In this example we look at 19 crystals of two elements. For each of them the table gives the elastic constant C44 and mean nearest-neighbour distance, all calculated with Stillinger-Weber using LAMMPS.

```
crystal             C44 (GPa)  mean nearest-neighbour distance (Å)
HgS (P6_3mc)             21.9                                2.536
HgSe (zinc blende)       22.8                                2.634
ZnSe (R3m)               25.1                                2.455
HgTe (P6_422)             4.9                                2.865
ZnSe (zinc blende)       30.2                                2.455
HgS (wurtzite)           21.9                                2.537
CdSe (zinc blende)       35.8                                2.620
ZnTe (zinc blende)       22.8                                2.642
CdSe (wurtzite)          28.9                                2.620
ZnTe (R3m)               18.5                                2.641
ZnSe (P6_3mc)            25.1                                2.455
ZnS (zinc blende)        23.8                                2.341
CdTe (P6_422)             5.8                                2.891
GaN (wurtzite)           97.1                                1.954
HgTe (zinc blende)       17.6                                2.797
CdS (zinc blende)        46.6                                2.527
ZnTe (wurtzite)          18.5                                2.642
CdS (P6_3mc)             39.0                                2.526
ZnS (R3m)                20.6                                2.341
```

Of all the crystals listed, CdTe has the largest mean nearest-neighbour distance (2.891 Å) and GaN the smallest (1.954 Å). In most cases, the crystal with the larger mean nearest-neighbour distance of a pair is also the one whose elastic constant C44 is lower, so one property tends to fall as the other rises. We should not expect the rule to hold for every pair. For CdSe (zinc blende) and ZnS (R3m), the mean nearest-neighbour distance values are 2.620 Å and 2.341 Å, so CdSe (zinc blende) has the larger one, but the elastic constant C44 values are 35.8 GPa and 20.6 GPa, and the elastic constant C44 of CdSe (zinc blende) is higher. In ZnS (R3m) 2.341 Å, ZnSe (R3m) 2.455 Å, ZnTe (R3m) 2.641 Å, one element is exchanged for the next heavier member of its group, and each exchange raises the mean nearest-neighbour distance.